Computed band gaps of crystals of space group Amm2

We compute the band gaps of 9 crystals of space group Amm2 with HSE06, using the unnamed plane-wave code, and collect the results in the table. Before these calculations, we relax the crystal structures with rVV10. We derive the mean atomic mass from the formula, not from the calculations.

```
crystal    band gap (eV)  mean atomic mass (u)
InB3P4             0.000                  33.9
B3SbP4             0.000                  34.8
ScNbSn2F6          0.000                  48.9
ScB2N3             1.164                  18.1
GaInBN3            1.541                  39.6
ScGaBN3            1.820                  27.9
AlGaBN3            3.228                  24.9
AlB2N3             3.837                  15.1
AlBN2              3.837                  16.5
```

Averaged over the 3 crystals that contain aluminium, the band gap comes to 3.634 eV, against 0.754 eV for the rest. Crystals with a larger band gap mostly have a lower mean atomic mass. An exception is GaInBN3, whose band gap of 1.541 eV is larger than that of InB3P4 (0.000 eV), while its mean atomic mass, 39.6 u, is higher than that of InB3P4, 33.9 u.